# Mean nearest-neighbour distance and density of crystals of space group P4/mmm

Listed here are 12 crystals of space group P4/mmm together with their mean nearest-neighbour distance and density. The calculations used SevenNet-l3i5 as implemented in SevenNet 0.13.0. The mean atomic mass is not a calculated result. It follows from the formula.

| crystal | mean atomic mass (u) | mean nearest-neighbour distance (Å) | density (g/cm³) |
|---|---|---|---|
| Pb2TeSe | 155 | 3.200 | 7.8 |
| RuMo | 99 | 2.754 | 11.0 |
| Cs2InPBr6 | 89 | 2.960 | 4.3 |
| ZnPbS2 | 84 | 2.816 | 6.3 |
| Ba2RuPbO6 | 68 | 2.224 | 7.5 |
| W3MoO12 | 52 | 1.928 | 6.1 |
| Ca2ZrPbO6 | 47 | 2.261 | 5.3 |
| LaMg2TaO6 | 46 | 2.215 | 5.1 |
| Al2CoNi | 43 | 2.479 | 6.0 |
| ScAlIn2O6 | 40 | 2.043 | 5.6 |
| Na4SeS | 34 | 2.886 | 2.2 |
| Mg2ScNbO6 | 28 | 2.092 | 3.6 |

The density is highest for RuMo and lowest for Na4SeS, at 11.0 g/cm³ and 2.2 g/cm³ respectively. As a rule, the entries with a higher density are also those with a higher mean atomic mass. The trend does not hold for Al2CoNi and Cs2InPBr6. Although the density of Al2CoNi is higher (6.0 g/cm³ versus 4.3 g/cm³), its mean atomic mass is lower (43 u versus 89 u). Cs2InPBr6 has heavier atoms than Al2CoNi, yet it is less dense because they take up more room, with a volume per atom of 34.8 Å³ against 11.9 Å³. Density is mean atomic mass over volume per atom, so the extra volume outweighs the extra mass. Whether each of these crystals can be made is not settled by such calculations, and some of them exist only on paper.